Degree of spin polarisation near the Fermi level and mean nearest-neighbour distance for a set of crystals of three elements

The table lists 6 crystals of three elements with their degree of spin polarisation near the Fermi level and mean nearest-neighbour distance. All values were calculated with vdW-DF-cx in VASP 6.6.1.

| crystal | degree of spin polarisation (%) | mean nearest-neighbour distance (Å) |
|---|---|---|
| CrAuTe2 (P-3m1) | 25.62 | 2.808 |
| Fe2Ni3Pt3 (P-4m2) | 57.24 | 2.576 |
| CrAgTe2 (P-3m1) | 62.43 | 2.812 |
| CrCuTe2 (P-3m1) | 63.64 | 2.757 |
| CrCo2Si (Heusler) | 96.40 | 2.415 |
| MnCo2Si (Heusler) | 96.63 | 2.413 |

Crystals with a higher degree of spin polarisation near the Fermi level mostly have a smaller mean nearest-neighbour distance. There are exceptions. Compare CrAgTe2 and CrAuTe2: degree of spin polarisation near the Fermi level 62.43 % and 25.62 %, mean nearest-neighbour distance 2.812 Å and 2.808 Å. Here the crystal with the higher degree of spin polarisation near the Fermi level has the larger mean nearest-neighbour distance, against the trend. Of all crystals here, MnCo2Si has the highest degree of spin polarisation near the Fermi level. Its value is 96.63 %. The lowest degree of spin polarisation near the Fermi level belongs to CrAuTe2, with 25.62 %. The degree of spin polarisation near the Fermi level decreases steadily along CrCuTe2 63.64 %, CrAgTe2 62.43 %, CrAuTe2 25.62 %. Here one element goes down a group of the periodic table.